# Formation energy and density of crystals of three elements

We calculated the formation energy and density of 10 crystals of three elements with rSCAN, using VASP, and the results are collected in the table. The mean atomic mass in the table is taken from the formula rather than from the calculations.

\begin{tabular}{lrrrr}
\hline
crystal & structure & formation energy (eV/atom) & mean atomic mass (u) & density (g/cm³) \\
\hline
TaNbMo2 & P4/mmm & -0.1682 & 116.4 & 11.63 \\
Ru4Si3C & R3 & -0.2050 & 62.6 & 8.27 \\
Sn3TeSe2 & P-3m1 & -0.3604 & 106.9 & 6.17 \\
NiIrSi2 & Pmm2 & -0.4773 & 76.8 & 10.16 \\
NbRhIr2 & P4/mmm & -0.6550 & 145.1 & 16.35 \\
HfNi2Si2 & I4/mmm & -0.7837 & 70.4 & 8.78 \\
TiMoN2 & P-6m2 & -1.2213 & 43.0 & 7.26 \\
SiCO4 & P2\_1 & -1.9682 & 17.3 & 2.74 \\
LiPF4 & P-43m & -2.1547 & 19.0 & 2.41 \\
LaInO3 & P3m1 & -2.6601 & 60.3 & 6.92 \\
\hline
\end{tabular}

The formation energy spans from -2.6601 eV/atom for LaInO3 up to -0.1682 eV/atom for TaNbMo2. If we compare the mean atomic mass with the formation energy, we find that the two rise together for the most part. The tendency does not always hold. For NbRhIr2 the mean atomic mass is 145.1 u, for Ru4Si3C it is 62.6 u. The formation energy of NbRhIr2 is -0.6550 eV/atom, which is lower than the -0.2050 eV/atom of Ru4Si3C.